# Computed surface energy, mean nearest-neighbour distance and band gap of films with (100) faces

This data set holds 6 films with (100) faces with their surface energy, mean nearest-neighbour distance and band gap, all calculated with PBE+D3(BJ) using CP2K 2026.2.

```
crystal          crystal structure    film  surface energy (J/m²)  mean nearest-neighbour distance (Å)  band gap (eV)
In5SbAs2P2(100)               Imm2   8.7 Å                   0.65                                2.613          0.969
SrSi(100)                     Cmcm   4.8 Å                   1.04                                2.759          0.000
Zn3SO2(100)                   Imm2   3.5 Å                   0.68                                1.959          2.623
GeO2(100)                   rutile  11.0 Å                   1.17                                1.883          1.619
SnO2(100)                   rutile  12.1 Å                   1.41                                2.070          1.106
CaAg(100)                     Cmcm   4.1 Å                   0.88                                2.945          0.000
```

The 3 crystals that contain oxygen averaged 1.783 eV in band gap, while all other crystals averaged 0.323 eV. In most pairs of crystals, the one with the larger band gap had the smaller mean nearest-neighbour distance. An example that did not follow was Zn3SO2(100) against GeO2(100). The band gap was 2.623 eV for Zn3SO2(100) and 1.619 eV for GeO2(100), yet the mean nearest-neighbour distance of Zn3SO2(100) (1.959 Å) was larger than that of GeO2(100) (1.883 Å).